# Calculated mean nearest-neighbour distance and surface energy of films with (100) faces that contain sulfur

The table below lists the mean nearest-neighbour distance and surface energy of 8 films with (100) faces that contain sulfur, all calculated with PET-MAD-S 1.6 in UPET 0.3.1.

```
crystal         crystal structure    film  mean nearest-neighbour distance (Å)  surface energy (J/m²)
Mg3TeSeS(100)                Imm2   8.5 Å                               2.5117                  0.481
Li3PS4(100)                 I-42m  13.9 Å                               2.1668                  0.532
BeAg2SnS4(100)                I-4  11.3 Å                               2.2246                  0.778
AlCu2BS4(100)                 I-4  10.1 Å                               2.0322                  1.155
ThSO(100)                  P4/nmm   5.9 Å                               2.4683                  1.245
Ti2SeS(100)                  Imm2   8.2 Å                               2.4840                  1.402
Pd4S(100)                 P-42_1c   7.7 Å                               2.2672                  1.421
TiTaS2(100)                  Imm2   6.6 Å                               2.4448                  1.472
```

The largest mean nearest-neighbour distance in the table belongs to Mg3TeSeS(100) (2.5117 Å), the smallest to AlCu2BS4(100) (2.0322 Å). No clear trend links the surface energy to the mean nearest-neighbour distance among the entries listed.